This brief collects calculated values of density of states near the Fermi level and surface energy for 17 films with (110) faces that contain iron. All calculations were done with PBEsol in VASP.

| crystal | crystal structure | film | DOS within 0.2 eV of the Fermi level (states/eV per atom) | surface energy (J/m²) |
|---|---|---|---|---|
| KMnFeAs2(110) | Cmme | 4.9 Å | 0.663 | 1.040 |
| Fe3Sn(110) | Fm-3m | 6.3 Å | 0.978 | 1.793 |
| FePd(110) | P4/mmm | 7.6 Å | 0.981 | 2.190 |
| NbFeCoSi(110) | F-43m | 6.2 Å | 0.865 | 2.194 |
| Fe2NiSi(110) | F-43m | 3.9 Å | 0.790 | 2.206 |
| FeRh(110) | CsCl type | 10.5 Å | 0.920 | 2.232 |
| Fe2CoRh(110) | P4/mmm | 8.2 Å | 0.775 | 2.413 |
| Fe2Co3Ni(110) | Pmm2 | 4.0 Å | 1.092 | 2.418 |
| Fe4CoPt5(110) | P4/mmm | 3.8 Å | 1.025 | 2.466 |
| FeCo2Pt3(110) | P4/mmm | 3.8 Å | 1.267 | 2.482 |
| Fe2CoNi(110) | Pmmm | 8.1 Å | 1.090 | 2.497 |
| FeCo3(110) | Pmmm | 4.0 Å | 1.316 | 2.517 |
| FePt(110) | P4/mmm | 5.7 Å | 1.015 | 2.547 |
| FeB(110) | I4_1/amd | 5.1 Å | 0.702 | 2.620 |
| TiVFe2(110) | P4/mmm | 6.1 Å | 0.929 | 2.662 |
| TiFe(110) | CsCl type | 8.2 Å | 0.948 | 2.849 |
| FeCoB(110) | Fmmm | 5.3 Å | 0.906 | 3.050 |

In this table, the surface energy and the density of states near the Fermi level show no clear relation to each other. At 3.050 J/m², the surface energy of FeCoB(110) is the highest in the set. At the other end is KMnFeAs2(110), with 1.040 J/m².